What follows is a table of 18 crystals that contain silicon. The volume per atom, transverse speed of sound and shear modulus given for each were calculated in the unnamed code with r2SCAN.

| crystal | structure | volume per atom (Å³) | transverse speed of sound (km/s) | shear modulus (GPa) |
|---|---|---|---|---|
| SiSn | P-6m2 | 27.1 | 3.0 | 41.4 |
| ScIrSi3 | I4mm | 16.2 | 2.6 | 45.6 |
| Zn2SiGeAs4 | I-4 | 22.0 | 3.0 | 46.1 |
| SiGe2Sn | Cm | 24.7 | 3.1 | 48.4 |
| Si2Ge3Sn | Cmc2_1 | 23.4 | 3.4 | 53.2 |
| Si6Ge5Sn | P31m | 22.2 | 3.8 | 58.2 |
| ThSiO4 | I4_1/amd | 13.5 | 3.0 | 60.4 |
| Si9Ge2Sn | Cm | 21.6 | 4.3 | 61.4 |
| ScInSi2O7 | C2 | 11.8 | 4.2 | 72.9 |
| Ta2NbSiC4 | P3m1 | 13.1 | 3.2 | 88.0 |
| Re2SiGe | P2_1 | 14.1 | 2.5 | 88.8 |
| RuSiGe | P4/nmm | 15.1 | 3.5 | 89.9 |
| RhSi | P2_13 | 12.8 | 3.4 | 95.5 |
| LuNbSi2O8 | I-4m2 | 10.8 | 4.3 | 105.3 |
| SiGeSn2O8 | P2/m | 10.3 | 4.5 | 127.6 |
| Ti3SiC2 | P6_3/mmc | 12.0 | 5.8 | 150.2 |
| TaSi2 | P6_422 | 14.4 | 4.2 | 157.0 |
| Si3SnO8 | P2/m | 8.8 | 5.8 | 174.1 |

- The volume per atom tends to run against the shear modulus. Crystals whose shear modulus is higher mostly show a smaller volume per atom, though not in every case.
- TaSi2 is an exception: its shear modulus is higher than that of ScInSi2O7 (157.0 GPa against 72.9 GPa), yet its volume per atom is larger, 14.4 Å³ against 11.8 Å³.
- The volume per atom spans a range from 8.8 Å³ for Si3SnO8 up to 27.1 Å³ for SiSn.
- Taking the 5 crystals that contain oxygen on their own, we find a mean volume per atom of 11.0 Å³. For the remaining crystals the mean is 18.4 Å³.